Each row of the table belongs to one of 6 crystals that contain tin and gives volume per atom and minimum direct gap, calculated with revPBE+D3 in SIESTA.

```
crystal,structure,volume per atom (Å³),minimum direct gap (eV)
SnO2,rutile,12.849,0.3
GeSnO4,I4_1md,11.400,0.4
ZnSnO2,P4/nmm,14.698,1.4
CdSnO2,P4/nmm,16.217,1.5
SrSnO3,Imma,13.963,1.5
MgSnO2,P4/nmm,15.210,1.8
```

The minimum direct gap and the volume per atom tend to rise together: a crystal whose minimum direct gap is larger usually has a larger volume per atom. Compare GeSnO4 with SnO2: GeSnO4 has the larger minimum direct gap, 0.4 eV against 0.3 eV, and still its volume per atom (11.400 Å³) is smaller than that of SnO2 (12.849 Å³). The minimum direct gap is largest for MgSnO2 (1.8 eV) and smallest for SnO2 (0.3 eV).